## Minimum direct gap and effective electron mass across crystals that contain tellurium

For 10 crystals that contain tellurium we have calculated the minimum direct gap and effective electron mass with PW91, and the runs were done in GPAW 26.7.0. The results are tabulated below. The geometries used here come from an earlier relaxation with PBE. No calculation was needed for the mean atomic mass, which is fixed by the formula.

```
crystal	structure	mean atomic mass (u)	minimum direct gap (eV)	electron mass (mₑ)
Zn2CdHgTe4	Cm	119.27	0.319	0.04
Mg3CdHg2Te6	Pm	112.68	0.474	0.06
Cd2TeS	Cm	96.12	0.412	0.07
Sb4Te3S3	C2/m	96.60	0.333	0.16
Ge2SnTe2Se	P3m1	99.69	0.568	0.29
SnPTe3	P2_1/c	106.50	0.597	0.34
Cu3TeS3Cl	R3m	56.23	0.951	0.37
Pb2TeS	C2/m	143.51	1.248	0.39
Pb8Te3Se4S	P3m1	149.27	0.970	0.54
Li2CdSiTe4	I-4	83.10	1.728	0.60
```

Where the effective electron mass is larger, the minimum direct gap is mostly larger as well, though not in every case. Sb4Te3S3 goes against this: its effective electron mass is larger than that of Mg3CdHg2Te6 (0.16 mₑ against 0.06 mₑ), yet its minimum direct gap is smaller (0.333 eV against 0.474 eV). For effective electron mass, the extremes are Li2CdSiTe4 at 0.60 mₑ and Zn2CdHgTe4 at 0.04 mₑ, the former being the largest and the latter the smallest in the set.